# Point defects in crystals that contain tantalum: density of states near the Fermi level and substitution energy

Here we look at 12 point defects in crystals that contain tantalum. Their density of states near the Fermi level and substitution energy were calculated with PBEsol in Quantum ESPRESSO and are given in the table.

| crystal | crystal structure | defect | DOS within 0.4 eV of the Fermi level (states/eV per atom) | substitution energy (eV) |
|---|---|---|---|---|
| TaN | WC type | O-doped, cell of 36 atoms | 0.076 | -0.30 |
| TaNb2N3 | P-6m2 | Se-doped, cell of 24 atoms | 0.126 | 4.73 |
| Ta2NbN3 | P-62m | Bi-doped, cell of 36 atoms | 0.141 | 7.38 |
| HfTa4NbC6 | P2/m | B-doped, cell of 24 atoms | 0.306 | 0.06 |
| ZrTa4C5 | I4/m | Ge-doped, cell of 30 atoms | 0.319 | 4.00 |
| TaSiC2 | R3m | P-doped, cell of 28 atoms | 0.319 | -0.45 |
| TaSi3C4 | P3m1 | Mo-doped, cell of 32 atoms | 0.327 | 2.28 |
| TaWMoN3 | P3m1 | O-doped, cell of 24 atoms | 0.330 | -0.35 |
| TaWN2 | Pmm2 | C-doped, cell of 32 atoms | 0.357 | 0.34 |
| TiTaSi4 | Amm2 | Al-doped, cell of 30 atoms | 0.371 | -0.22 |
| Ta3NbC3 | R3m | P-doped, cell of 28 atoms | 0.379 | 1.96 |
| TiTaAl2 | Pmmm | Mo-doped, cell of 32 atoms | 0.645 | 0.15 |

The highest density of states near the Fermi level belongs to Mo-doped TiTaAl2 (0.645 states/eV per atom). The lowest density of states near the Fermi level belongs to O-doped TaN (0.076 states/eV per atom). In this table the substitution energy and the density of states near the Fermi level are not related in any clear way. Taking only the 5 crystals that contain nitrogen, we get a mean density of states near the Fermi level of 0.206 states/eV per atom. The other crystals give 0.381 states/eV per atom.

All defects are neutral, and their energies refer to atoms exchanged with the pure elements.